Results for crystals of four elements: effective hole mass and minimum direct gap

I computed the effective hole mass and minimum direct gap of 7 crystals of four elements at the LDA level with Quantum ESPRESSO, and the table below summarizes the values. All calculations used structures that had previously been relaxed with PBEsol. Note on the mean atomic mass: it follows from the formula and does not depend on the calculations.

| crystal | structure | mean atomic mass (u) | hole mass (mₑ) | minimum direct gap (eV) |
|---|---|---|---|---|
| AlGaIn2O6 | P-6m2 | 42.23 | 1.84 | 2.119 |
| Si4GePbN8 | Pm | 36.02 | 1.60 | 1.612 |
| TaNbGeO6 | P4_2nm | 49.16 | 1.00 | 0.856 |
| ScAl2InN4 | P3m1 | 33.72 | 0.74 | 1.701 |
| YScGaN3 | Imm2 | 40.93 | 0.58 | 1.530 |
| HfTiPb2O6 | P4mm | 73.68 | 0.52 | 2.786 |
| MgZn2Cd3S6 | P3m1 | 57.05 | 0.41 | 1.216 |

Of the crystals in the table, HfTiPb2O6 has the largest minimum direct gap (2.786 eV) and TaNbGeO6 the smallest (0.856 eV). Within this set, the minimum direct gap and the effective hole mass vary without any evident connection.